## Calculated densities of states near the Fermi level of crystals that contain titanium

Using VASP with HSEsol, the densities of states near the Fermi level were calculated for 6 crystals that contain titanium, and the results are gathered in the table. The crystal structures had been relaxed beforehand with r2SCAN. The mean atomic mass is not a calculated result but follows directly from the chemical formula.

```
crystal           DOS within 0.2 eV of the Fermi level (states/eV per atom)  mean atomic mass (u)
ZrTi3Si3Ge (Pm)                                                       0.249                  49.0
TiTaMoC3 (P3m1)                                                       0.265                  60.1
HfTiMo2N2 (Pm)                                                        0.315                  74.4
TiRh (P4/mmm)                                                         0.747                  75.4
HfTi5Sn4 (P4/m)                                                       0.579                  89.3
TiAu (CsCl type)                                                      0.506                 122.4
```

The highest density of states near the Fermi level in the table belongs to TiRh (0.747 states/eV per atom), and the lowest to ZrTi3Si3Ge (0.249 states/eV per atom). Looking down the table, the crystals with a higher density of states near the Fermi level mostly show a higher mean atomic mass as well. Not every crystal follows this pattern. Compare TiRh and TiAu, whose density of states near the Fermi level values are 0.747 states/eV per atom and 0.506 states/eV per atom, respectively. Although the density of states near the Fermi level of TiRh is higher, its mean atomic mass (75.4 u) is lower than that of TiAu (122.4 u).